Calculated densities of states near the Fermi level, crystals that contain aluminium

This table holds densities of states near the Fermi level of 10 crystals that contain aluminium. None of it is measured. I calculated everything with WC in FLEUR MaX-R8.1. The geometries come from an earlier r2SCAN relaxation. The mean atomic mass is not a calculated result. It follows from the formula.

```
crystal,structure,mean atomic mass (u),DOS within 0.2 eV of the Fermi level (states/eV per atom)
Al3AuRu2,P4/mmm,80,0.225
AlNi,P2_13,43,0.289
Ti2AlRu3,P4/mmm,71,0.440
TaAl3Ag2,P4mm,80,0.441
CaAl2,cubic Laves,31,0.478
Al4GaCo5,P4/mmm,47,0.504
Al4CoIr2,R-3m,79,0.539
V2AlC,P6_3/mmc,35,0.564
ZrAlNi2,P6_3/mmc,59,0.708
TaAlNiRu,P4mm,92,0.830
```

In this table the density of states near the Fermi level does not follow the mean atomic mass in any clear way. Of all entries, TaAlNiRu has the highest density of states near the Fermi level (0.830 states/eV per atom) and Al3AuRu2 the lowest (0.225 states/eV per atom).